# Crystals of the Cu3Au type: densities of states near the Fermi level

For 6 crystals of the Cu3Au type, Elk calculations at the revPBE level give the densities of states near the Fermi level shown below. Before these calculations, each structure was relaxed with PBEsol. Mean atomic masses are fixed by the formulas and need no calculation.

<table>
<tr><th>crystal</th><th>DOS within 0.2 eV of the Fermi level (states/eV per atom)</th><th>mean atomic mass (u)</th></tr>
<tr><td>Ag3Au</td><td>0.30</td><td>130.1</td></tr>
<tr><td>HgPd3</td><td>0.97</td><td>130.0</td></tr>
<tr><td>Al3Au</td><td>0.36</td><td>69.5</td></tr>
<tr><td>Al3Ir</td><td>0.27</td><td>68.3</td></tr>
<tr><td>Al3Ag</td><td>0.34</td><td>47.2</td></tr>
<tr><td>Al3Cu</td><td>0.36</td><td>36.1</td></tr>
</table>

Here mean atomic mass says little about density of states near the Fermi level. The density of states near the Fermi level is highest for HgPd3, at 0.97 states/eV per atom, and lowest for Al3Ir, at 0.27 states/eV per atom. In the series Al3Cu 0.36 states/eV per atom, Al3Ag 0.34 states/eV per atom, Al3Au 0.36 states/eV per atom, one element moves down its group, but the density of states near the Fermi level neither rises nor falls all the way. Mean atomic mass barely separates Ag3Au from HgPd3 (130.1 u, 130.0 u). Density of states near the Fermi level does: 0.30 states/eV per atom against 0.97 states/eV per atom.